For 7 films with (100) faces I computed the maximum atomic spin moment and work function with PBEsol in VASP, and the results are collected in the table below.

| crystal | crystal structure | film | max. spin moment of an atom (μB) | work function (eV) |
|---|---|---|---|---|
| CoRh2Ru(100) | – | 8 Å, Ru at the surface | 1.4 | 5.36 |
| NiPd(100) | C2/m | 4.3 Å | 0.9 | 5.21 |
| Fe2CoNi(100) | Pmma | 3.5 Å | 2.9 | 4.73 |
| LaMnSi(100) | P4/nmm | 4.0 Å | 2.0 | 2.91 |
| CoNi6(100) | C2/m | 9.9 Å | 1.7 | 4.81 |
| Co3NiPd2(100) | – | 8 Å, Ni at the surface | 2.0 | 4.48 |
| HfFe2Ni2W(100) | – | 8 Å, Fe at the surface | 2.0 | 4.36 |

The maximum atomic spin moment is largest for Fe2CoNi(100), at 2.9 μB, and smallest for NiPd(100), at 0.9 μB. Crystals with a larger maximum atomic spin moment tend to have a smaller work function, though the trend is not strict. This does not hold for Fe2CoNi(100) and LaMnSi(100): the maximum atomic spin moment of Fe2CoNi(100) is larger (2.9 μB compared with 2.0 μB), but its work function is larger, 4.73 eV against 2.91 eV.